This memo covers 12 crystals of space group P-6m2. Their elastic constant C13, bulk modulus and density come from PET-MAD-S 1.6 calculations run in UPET and are given in the table that follows.

```
crystal,C13 (GPa),bulk modulus (GPa),density (g/cm³)
W2SiB,201,241.7,12.96
BaPtPb,32,48.4,9.63
Zr3HfNb4N8,94,243.0,8.63
TaNb6C7,72,227.1,8.37
Ti12GaIn2Sn,65,117.1,5.88
Y2Nb2SeSN4,95,154.2,5.76
K2ZnCdBi2,10,21.9,5.38
MgTi4InC2,50,109.0,4.87
BaAlGe,25,50.8,4.63
ZrTi7S8,82,121.1,4.62
LiY6Sc,17,33.3,3.98
CaLiY6,16,30.8,3.69
```

Of the crystals listed, Zr3HfNb4N8 has the highest bulk modulus (243.0 GPa) and K2ZnCdBi2 has the lowest bulk modulus (21.9 GPa). In most rows, a higher bulk modulus is paired with a higher elastic constant C13. Treat this as a tendency, not a rule. A counterexample: Zr3HfNb4N8 (bulk modulus 243.0 GPa, elastic constant C13 94 GPa) and W2SiB (bulk modulus 241.7 GPa, elastic constant C13 201 GPa). The bulk modulus of Zr3HfNb4N8 is higher, yet its elastic constant C13 is lower. Group the rows into the 3 crystals that contain niobium and the rest. The first group has a mean bulk modulus of 208.1 GPa, the second a mean of 86.0 GPa.